This table holds calculated values of band gaps for 9 crystals of space group R-3. The calculations used HSE06@PBE and were run in GPAW. All crystals entered the calculations in structures previously relaxed with PBEsol. The mean atomic mass listed here is derived from the formula rather than calculated.

| crystal | band gap (eV) | mean atomic mass (u) |
|---|---|---|
| In2O3 | 2.660 | 55.5 |
| TlSbO3 | 3.209 | 74.8 |
| Bi2TeO6 | 4.051 | 71.3 |
| Ga2O3 | 4.388 | 37.5 |
| CaPdF6 | 4.506 | 32.6 |
| KBrF6 | 5.223 | 29.1 |
| Ba2Zr7O16 | 5.706 | 46.8 |
| GaInF6 | 6.829 | 37.3 |
| Al2O3 | 7.744 | 20.4 |

The band gap spans from 2.660 eV for In2O3 to 7.744 eV for Al2O3. The table shows a tendency for the mean atomic mass to drop as the band gap rises. Compare Ba2Zr7O16 and CaPdF6: the band gap is 5.706 eV for Ba2Zr7O16 and 4.506 eV for CaPdF6, while the mean atomic mass is 46.8 u and 32.6 u. Against the tendency, the mean atomic mass of Ba2Zr7O16 is higher. Likewise, GaInF6 has a larger band gap than KBrF6 (6.829 eV against 5.223 eV), and still its mean atomic mass is higher: 37.3 u for GaInF6, 29.1 u for KBrF6. Going down the group in the series Al2O3 7.744 eV, Ga2O3 4.388 eV, In2O3 2.660 eV, the band gap decreases at every step.